The values in this table are ionisation energy, electron affinity and minimum direct gap for 9 films that contain strontium, calculated in SIESTA 5.4.2 at the PBE level. The atomic positions and cell shapes were taken from a prior PBEsol relaxation.

```
crystal          crystal structure    film  ionisation energy (eV)  electron affinity (eV)  minimum direct gap (eV)
SrCaSi(010)                   Pnma   9.8 Å                   2.005                    1.40                      0.6
BaSrPI(11-20)                  R3m   6.9 Å                   2.395                    1.56                      0.9
SrAl2Si2(11-20)              P-3m1   4.2 Å                   3.762                    3.07                      0.9
Sr2MgB2S6(100)                C2/m  14.5 Å                   4.019                    2.55                      1.5
SrLaGaO4(100)                 I4mm   7.7 Å                   4.380                    1.46                      3.0
SrCaTi2O6(100)               I-42m   5.4 Å                   5.385                    2.12                      3.3
SrZrO3(001)                   Pnma  11.5 Å                   5.435                    1.69                      3.7
SrHfO3(100)                 I4/mcm   8.6 Å                   5.622                    1.76                      3.9
Sr2HfTiO6(100)                I4/m   8.4 Å                   5.891                    2.89                      3.0
```

The minimum direct gap and the ionisation energy broadly move together here. A larger minimum direct gap usually means a higher ionisation energy, though not in every case. An example that does not fit is SrZrO3(001) against Sr2HfTiO6(100): 3.7 eV against 3.0 eV in minimum direct gap, but 5.435 eV against 5.891 eV in ionisation energy, so the ionisation energy of SrZrO3(001) is lower. Sr2HfTiO6(100) has the highest ionisation energy, at 5.891 eV, while SrCaSi(010) has the lowest, at 2.005 eV.